# Computed ionisation energy, minimum direct gap and electron affinity across films that contain sulfur

Using CP2K 2026.2 with PBE+D3(BJ), we calculated the ionisation energy, minimum direct gap and electron affinity of 9 films that contain sulfur. The results are tabulated here. Prior to these calculations, the geometries were relaxed using PBEsol.

| crystal | crystal structure | film | ionisation energy (eV) | minimum direct gap (eV) | electron affinity (eV) |
|---|---|---|---|---|---|
| LiGaS2(100) | Pna2_1 | 13.1 Å | 6.1 | 2.4 | 3.66 |
| CuAsS(010) | Pnma | 5.6 Å | 4.9 | 0.9 | 4.04 |
| CdZnS2(11-20) | R3m | 3.9 Å | 6.1 | 2.4 | 3.61 |
| GaCu2BS4(100) | I-4 | 5.1 Å | 5.6 | 1.3 | 4.68 |
| AlGaS3(010) | Cm | 3.6 Å | 5.4 | 1.4 | 3.96 |
| AgGaS2(110) | I-42d | 10.0 Å | 6.0 | 1.8 | 4.23 |
| ZnSiCS(11-20) | R3m | 9.9 Å | 4.9 | 1.3 | 3.85 |
| AgBi2S3Br(010) | P2_1/m | 10.0 Å | 5.3 | 1.2 | 4.20 |
| MgS(110) | rock salt | 11.0 Å | 5.3 | 1.6 | 3.69 |

Where the ionisation energy is higher, the minimum direct gap is usually larger too. For GaCu2BS4(100) and MgS(110), the trend is reversed: 5.6 eV against 5.3 eV in ionisation energy, but 1.3 eV against 1.6 eV in minimum direct gap, so the minimum direct gap of GaCu2BS4(100) is smaller.